### Crystals of space group P6_3/mmc compared by mean nearest-neighbour distance and density

We calculated the mean nearest-neighbour distance and density of 13 crystals of space group P6_3/mmc with PET-OMat-S, running the calculations in UPET. The table gathers the results. Note the difference in origin: the mean atomic mass follows from the formula, not from the calculations.

| crystal | mean atomic mass (u) | mean nearest-neighbour distance (Å) | density (g/cm³) |
|---|---|---|---|
| ZrPt3 | 169.1 | 2.83 | 16.954 |
| CaPb2 | 151.5 | 3.35 | 7.658 |
| La | 138.9 | 3.71 | 6.225 |
| HfAg3 | 125.5 | 2.94 | 11.035 |
| Ta2GaC | 110.9 | 2.34 | 12.739 |
| InAg2 | 110.2 | 2.84 | 9.231 |
| RuWN2 | 78.2 | 2.15 | 12.731 |
| InNi3 | 72.7 | 2.55 | 9.280 |
| CsPdCl3 | 69.1 | 2.77 | 3.819 |
| Nb3AlC2 | 55.0 | 2.31 | 6.656 |
| PdSi2 | 54.2 | 2.61 | 5.830 |
| Al3Co | 35.0 | 2.44 | 4.104 |
| CrN | 33.0 | 2.01 | 6.769 |

Start by finding the ends of the range. La has the largest mean nearest-neighbour distance in the table, 3.71 Å, and CrN has the smallest mean nearest-neighbour distance, 2.01 Å. As a rough rule, crystals with a higher mean atomic mass also tend to have a larger mean nearest-neighbour distance. The trend breaks for Ta2GaC and CsPdCl3: Ta2GaC has a higher mean atomic mass (110.9 u, against 69.1 u for CsPdCl3), but the mean nearest-neighbour distance of Ta2GaC is smaller, at 2.34 Å against 2.77 Å.